**Table of density of states near the Fermi level, mean nearest-neighbour distance and density for a set of crystals of space group P-62m**

Listed below are the density of states near the Fermi level, mean nearest-neighbour distance and density of 16 crystals of space group P-62m. All values are calculated, with PBEsol as the method and VASP as the program.

| crystal | DOS within 0.2 eV of the Fermi level (states/eV per atom) | mean nearest-neighbour distance (Å) | density (g/cm³) |
|---|---|---|---|
| LiMg2 | 0.418 | 3.084 | 1.443 |
| Zr6NiSn2 | 1.037 | 2.811 | 7.466 |
| Hf6Ga2Re | 1.011 | 2.789 | 13.365 |
| Hf6NiSb2 | 0.586 | 2.770 | 12.684 |
| Pd5Mo | 0.986 | 2.719 | 11.970 |
| HfReSi | 0.262 | 2.563 | 14.072 |
| TiPdGe | 0.487 | 2.550 | 8.238 |
| TiMoSi | 0.925 | 2.542 | 6.455 |
| Mo2Si | 0.603 | 2.523 | 8.481 |
| HfRuP | 0.591 | 2.512 | 11.764 |
| NbCrGe | 0.564 | 2.499 | 8.411 |
| CuPdP | 0.347 | 2.370 | 8.425 |
| Ni2Ge | 0.392 | 2.366 | 9.093 |
| Ni6Si2Ge | 0.365 | 2.331 | 8.071 |
| Sc3Se3N | 0.070 | 2.314 | 4.697 |
| NbN | 0.143 | 2.074 | 7.904 |

Of the crystals in the table, LiMg2 has the largest mean nearest-neighbour distance, at 3.084 Å, and NbN the smallest, at 2.074 Å. On the whole, mean nearest-neighbour distance and density of states near the Fermi level move in the same direction across the table, although individual crystals depart from this. LiMg2 and TiMoSi form an exception: the larger mean nearest-neighbour distance belongs to LiMg2 (3.084 Å, compared with 2.542 Å), whereas its density of states near the Fermi level (0.418 states/eV per atom) is lower than that of TiMoSi (0.925 states/eV per atom). For TiPdGe and TiMoSi, the mean nearest-neighbour distances agree closely, at 2.550 Å and 2.542 Å, whereas the densities of states near the Fermi level, 0.487 states/eV per atom and 0.925 states/eV per atom, are clearly distinct.